**Calculated minimum direct gaps for crystals that contain hafnium**

For 13 crystals that contain hafnium we calculated the minimum direct gaps with HSEsol in VASP, and the table collects those values. We took the structures as relaxed with PBE+D3(BJ) and then ran the calculations on them. The mean atomic mass isn't something we calculated. It follows directly from the formula.

```
crystal	structure	mean atomic mass (u)	minimum direct gap (eV)
HfI4	P2/c	137	2.838
HfPtSe3S	Pm	107	1.099
HfSnSe4	P-3m1	102	1.572
HfSeS	P3m1	97	2.307
HfTiAs2Br2	Pm	89	1.669
Hf2SeS3	P3m1	89	2.120
Hf4SeS7	Pm	85	1.437
ZrHfSe2S2	P-3m1	82	1.683
HfS2	CdI2 type	81	2.613
Hf2TiSe2S4	P-3m1	77	0.661
HfCl4	P2/c	64	5.161
HfTiS4	P-3m1	59	1.098
HfF4	P2/c	51	8.479
```

Among these crystals, HfF4 has the largest minimum direct gap, 8.479 eV, while Hf2TiSe2S4 has the smallest, 0.661 eV. So here the mean atomic mass doesn't follow the minimum direct gap in any obvious way. The 8 crystals that contain sulfur have a mean minimum direct gap of 1.627 eV, and the rest have one of 3.944 eV. If you look at HfPtSe3S and HfTiS4, the minimum direct gap is close, 1.099 eV versus 1.098 eV, but the mean atomic mass is 107 u versus 59 u, which is a clear difference.